Computed values of minimum direct gaps in crystals of four elements

The workflow computed minimum direct gaps for 9 crystals of four elements. It used HSE06@PBE as the method and GPAW as the program. The results are collected in the following table. The calculations start from structures that had already been relaxed with PBEsol. The mean atomic mass is not a calculated result. It follows directly from the chemical formula.

| crystal | structure | minimum direct gap (eV) | mean atomic mass (u) |
|---|---|---|---|
| Rb2KTaO8 | I-42m | 5.73 | 43 |
| CsCNO | Pnma | 5.88 | 44 |
| ZrGe2SnO6 | R3m | 4.08 | 45 |
| K2GaAgCl6 | Fm-3m | 2.04 | 47 |
| K2LaAgCl6 | Fm-3m | 5.35 | 54 |
| KSn2BiO6 | P4/mmm | 4.33 | 58 |
| TaPb2AsO6 | Amm2 | 2.33 | 77 |
| BeCd2Te2S | I-4m2 | 1.73 | 87 |
| Cs4PdPtC4 | P-3m1 | 2.49 | 88 |

The largest minimum direct gap in the table is that of CsCNO, 5.88 eV. The smallest is that of BeCd2Te2S, 1.73 eV. Crystals with a larger minimum direct gap mostly have a lower mean atomic mass. Compare K2LaAgCl6 with ZrGe2SnO6. The minimum direct gap is 5.35 eV for K2LaAgCl6 and 4.08 eV for ZrGe2SnO6, so it is larger for K2LaAgCl6. The mean atomic mass is 54 u for K2LaAgCl6 and 45 u for ZrGe2SnO6, which is higher for K2LaAgCl6. A further exception concerns KSn2BiO6 and K2GaAgCl6. Of the two, KSn2BiO6 has the larger minimum direct gap: 4.33 eV compared with 2.04 eV. Yet the mean atomic mass of KSn2BiO6 is higher than that of K2GaAgCl6: 58 u compared with 47 u. Consider the 5 crystals that contain oxygen. Their minimum direct gap averages 4.47 eV. The remaining crystals average 2.90 eV.